**The band gaps of crystals that contain chlorine**

In the table that follows, 14 crystals that contain chlorine are listed together with their band gaps, as calculated with G0W0@PBEsol in VASP. The structures used here had previously been relaxed with PBEsol. Unlike the other quantities, the mean atomic mass follows from the formula and is not a calculated result.

| crystal | structure | mean atomic mass (u) | band gap (eV) |
|---|---|---|---|
| CsKSnCl6 | F-43m | 56 | 4.995 |
| CsRbPdCl6 | F-43m | 60 | 3.501 |
| BaCSNCl | P2_1/m | 46 | 6.272 |
| CsRbPtCl6 | F-43m | 70 | 4.198 |
| Pb2ClF3 | R3m | 84 | 5.644 |
| GaCuCl4 | Cmmm | 46 | 1.048 |
| CuCl | zinc blende | 49 | 1.680 |
| Cs2PdCl6 | Fm-3m | 65 | 3.637 |
| Li4BrCl3 | C2/m | 27 | 7.987 |
| SrCl2 | fluorite | 53 | 7.609 |
| Ga2AsCl | Pmn2_1 | 62 | 1.470 |
| Cs2SnCl6 | Fm-3m | 66 | 5.104 |
| CsCl | rock salt | 84 | 7.620 |
| Mg2PCl | R3m | 29 | 1.161 |

Of all entries, the band gap of Li4BrCl3 is the largest, with 7.987 eV. The band gap of GaCuCl4 is the smallest, with 1.048 eV. The values of the band gap are scattered without apparent order when they are set against the mean atomic mass.